## Table of surface energy and mean nearest-neighbour distance for films that contain oxygen

This exercise uses calculated data for 17 films that contain oxygen. The table gives surface energy and mean nearest-neighbour distance, obtained with CHGNet 0.3.0 in the chgnet package.

```
crystal        crystal structure    film  surface energy (J/m²)  mean nearest-neighbour distance (Å)
HfO2(010)                 P2_1/c   7.7 Å                   1.83                                 2.02
Al2O3(110)                  C2/m   8.6 Å                   1.52                                 1.77
TaAlO4(001)                 P2/c   9.8 Å                   1.06                                 1.87
MgZnO2(11-20)               P3m1   8.2 Å                   1.00                                 1.95
ScGaO3(100)                 Pnma  10.8 Å                   0.93                                 1.97
IrWO4(100)               P-42_1m   4.6 Å                   0.87                                 1.93
SrSnO3(001)                 Pnma   5.8 Å                   0.81                                 2.10
Ti2O3(0001)                 R-3c   7.0 Å                   0.76                                 1.92
TiO(100)                    C2/m  14.1 Å                   0.73                                 1.97
ZrHfO4(010)                 Pmmn   7.1 Å                   0.73                                 2.03
SrTiO3(100)               I4/mcm   5.6 Å                   0.68                                 1.98
TiNbO4(100)                 Cmmm   9.9 Å                   0.58                                 1.95
LaSO(110)                   Cmce   8.0 Å                   0.53                                 2.21
InCuO2(11-20)               R-3m   8.4 Å                   0.51                                 1.91
TaVO5(010)                P2_1/m   5.6 Å                   0.37                                 1.79
CaMoO4(001)               I4_1/a   8.5 Å                   0.28                                 1.91
Ga2O3(100)                  C2/m   6.0 Å                   0.23                                 1.88
```

Look at the column for the surface energy. Its largest entry, 1.83 J/m², is that of HfO2(010). Its smallest entry, 0.23 J/m², is that of Ga2O3(100). We look for a trend between the surface energy and the mean nearest-neighbour distance. This table shows none.